Values of volume per atom and density for crystals that contain cadmium

Below are 11 crystals that contain cadmium with their volume per atom and density. The values come from calculations with PBE, run in VASP 6.6.1. The mean atomic mass needs no calculation. The formula alone fixes it.

```json
[
  {"crystal": "Cd3Cl2", "structure": "F-43m", "volume per atom (Å³)": 32.34, "mean atomic mass (u)": 82, "density (g/cm³)": 4.191},
  {"crystal": "Mg2CdTe3", "structure": "P1", "volume per atom (Å³)": 35.31, "mean atomic mass (u)": 91, "density (g/cm³)": 4.262},
  {"crystal": "Mg2CdO3", "structure": "P6/mmm", "volume per atom (Å³)": 11.84, "mean atomic mass (u)": 35, "density (g/cm³)": 4.886},
  {"crystal": "Be2CdSe3", "structure": "Cmc2_1", "volume per atom (Å³)": 20.73, "mean atomic mass (u)": 61, "density (g/cm³)": 4.904},
  {"crystal": "Be2Cd2S", "structure": "I4/mmm", "volume per atom (Å³)": 18.62, "mean atomic mass (u)": 55, "density (g/cm³)": 4.903},
  {"crystal": "Cd3HgS4", "structure": "P3m1", "volume per atom (Å³)": 26.15, "mean atomic mass (u)": 83, "density (g/cm³)": 5.287},
  {"crystal": "Mg7ZnCd2Te10", "structure": "P1", "volume per atom (Å³)": 34.29, "mean atomic mass (u)": 87, "density (g/cm³)": 4.204},
  {"crystal": "NdCdC", "structure": "P4/mmm", "volume per atom (Å³)": 20.56, "mean atomic mass (u)": 90, "density (g/cm³)": 7.233},
  {"crystal": "Be2CdS", "structure": "Fmmm", "volume per atom (Å³)": 17.24, "mean atomic mass (u)": 41, "density (g/cm³)": 3.913},
  {"crystal": "CdTe", "structure": "Imm2", "volume per atom (Å³)": 36.36, "mean atomic mass (u)": 120, "density (g/cm³)": 5.481},
  {"crystal": "Mg4CdS3", "structure": "P-43m", "volume per atom (Å³)": 25.78, "mean atomic mass (u)": 38, "density (g/cm³)": 2.462}
]
```

Of these crystals, CdTe has the largest volume per atom, at 36.36 Å³. Mg2CdO3 has the smallest volume per atom, at 11.84 Å³. Where the volume per atom is larger, the mean atomic mass is mostly higher as well.

Cd3Cl2 and NdCdC go against this. The volume per atom of Cd3Cl2 is larger, 32.34 Å³ against 20.56 Å³. Yet its mean atomic mass is lower, 82 u against 90 u. Cd3HgS4 and Mg4CdS3 have nearly the same volume per atom, 26.15 Å³ and 25.78 Å³. Their mean atomic mass differs clearly, 83 u against 38 u.